**Product of resistivity and mean free path and formation energy: results for crystals of two elements**

The table below lists product of resistivity and mean free path and formation energy for 8 crystals of two elements, calculated with PBEsol in VASP.

```
crystal,structure,resistivity × mean free path (×10⁻¹⁶ Ω m²),formation energy (eV/atom)
V3W,Fm-3m,4.1,-0.044
NiMo3,Cu3Au type,5.9,0.098
Ga2Sn,P6_3/mmc,7.7,0.037
HfIr3,Cu3Au type,7.7,-0.811
Ti2Al3,R-3m,8.7,-0.170
Au3Pd,I4/mmm,9.7,-0.080
CaSi2,fluorite,12.9,0.448
CoSn2,I4/mcm,13.8,-0.149
```

Across these crystals, formation energy and product of resistivity and mean free path vary without a clear connection. Values of formation energy range from -0.811 eV/atom for HfIr3 to 0.448 eV/atom for CaSi2.